For 12 crystals that contain germanium I ran r2SCAN calculations in the unnamed plane-wave code. The table shows the resulting density, formation energy and volume per atom.

| crystal | structure | density (g/cm³) | formation energy (eV/atom) | volume per atom (Å³) |
|---|---|---|---|---|
| Hf2GeO6 | P-3m1 | 9.497 | -2.7973 | 10.2 |
| Ba2GeO4 | Pnma | 5.757 | -2.7161 | 16.9 |
| ZnCdGe2O6 | R3 | 6.560 | -1.6811 | 10.6 |
| Ge3Se5O | P1 | 4.544 | -0.4202 | 25.5 |
| Ni4Si3Ge | Pm | 6.637 | -0.4136 | 12.2 |
| Ti2VSi4Ge2 | C222 | 5.301 | -0.4128 | 14.1 |
| SrCuGe3 | I4mm | 6.145 | -0.3434 | 19.9 |
| NiPdGe2 | Pmc2_1 | 8.763 | -0.3315 | 14.7 |
| GeSb2S4 | I-4m2 | 4.572 | -0.1563 | 23.1 |
| GeSnSe4 | P-42_1m | 5.444 | -0.0630 | 25.8 |
| Si9Ge2Sn | P31m | 3.314 | 0.0636 | 21.6 |
| GeSnCO | P3m1 | 5.907 | 0.1517 | 15.4 |

The density ranges from 3.314 g/cm³ for Si9Ge2Sn up to 9.497 g/cm³ for Hf2GeO6. I see a tendency for a higher density to come with a smaller volume per atom, with a few entries that don't follow it. I'd point to SrCuGe3 and Ti2VSi4Ge2 as one exception. The density is 6.145 g/cm³ for SrCuGe3 and 5.301 g/cm³ for Ti2VSi4Ge2, while the volume per atom is 19.9 Å³ for SrCuGe3 and 14.1 Å³ for Ti2VSi4Ge2, so the volume per atom of SrCuGe3 is larger despite its higher density. The density of SrCuGe3 is higher than that of Ti2VSi4Ge2 despite the larger volume per atom, simply because the mean atomic mass of SrCuGe3 is 73.8 u, against 44.9 u for Ti2VSi4Ge2.